For 11 crystals that contain zinc, the formation energies were calculated with PBE in VASP. The results are given in the following table. The mean atomic mass is not a calculated result. It follows directly from the chemical formula.

```
crystal             formation energy (eV/atom)  mean atomic mass (u)
Rb2V2Zn5Sb2 (Cmcm)                       0.187                    77
Zn2Be (Amm2)                             0.169                    47
Zn3In2 (R-3m)                            0.081                    85
Mg4ZnNiGe2 (P-3m1)                      -0.071                    46
Lu2Zn17 (R-3m)                          -0.188                    77
MgZnNiAu (P4/mmm)                       -0.288                    86
Zn2Hg2Te3Se (Pm)                        -0.317                   124
Cu2ZnSnSe4 (Aem2)                       -0.340                    78
MnZnS2 (P3m1)                           -0.653                    46
Mg3ZnTe3Se (R3m)                        -0.840                    75
ZnCd3O4 (C2/m)                          -1.051                    58
```

The formation energy and the mean atomic mass of these crystals do not appear to be related in any clear way. The formation energy ranges from -1.051 eV/atom for ZnCd3O4 to 0.187 eV/atom for Rb2V2Zn5Sb2.